The table below lists density of states near the Fermi level and work function for 9 films with (110) faces, calculated with vdW-DF-cx in VASP. Before these calculations, the structures were relaxed with r2SCAN, which is not the method used here.

| crystal | crystal structure | film | DOS within 0.2 eV of the Fermi level (states/eV per atom) | work function (eV) |
|---|---|---|---|---|
| NiRu(110) | P4/mmm | 10.9 Å | 1.528 | 5.074 |
| ZnRu2Ge(110) | P4/mmm | 8.4 Å | 1.238 | 4.848 |
| AlRu2W(110) | Heusler | 8.6 Å | 0.680 | 4.841 |
| InAs(110) | rock salt | 4.0 Å | 0.365 | 4.752 |
| ZrTi2CN2(110) | I4mm | 8.7 Å | 0.276 | 3.042 |
| Hf2TiC3(110) | I4/mmm | 11.3 Å | 0.153 | 4.314 |
| PtRu(110) | P4/mmm | 11.4 Å | 1.466 | 5.467 |
| AlPt(110) | CsCl type | 6.5 Å | 0.418 | 4.912 |
| HfAl(110) | Cmcm | 12.3 Å | 0.926 | 3.370 |

In general, the density of states near the Fermi level is higher where the work function is larger. One departure from this concerns InAs(110) and HfAl(110). Although the work function of InAs(110) is larger, at 4.752 eV against 3.370 eV, its density of states near the Fermi level is lower, at 0.365 states/eV per atom against 0.926 states/eV per atom.

The 4 crystals that contain ruthenium have a mean density of states near the Fermi level of 1.228 states/eV per atom. The others have a mean of 0.428 states/eV per atom. Among these crystals the density of states near the Fermi level is highest for NiRu(110) (1.528 states/eV per atom) and lowest for Hf2TiC3(110) (0.153 states/eV per atom).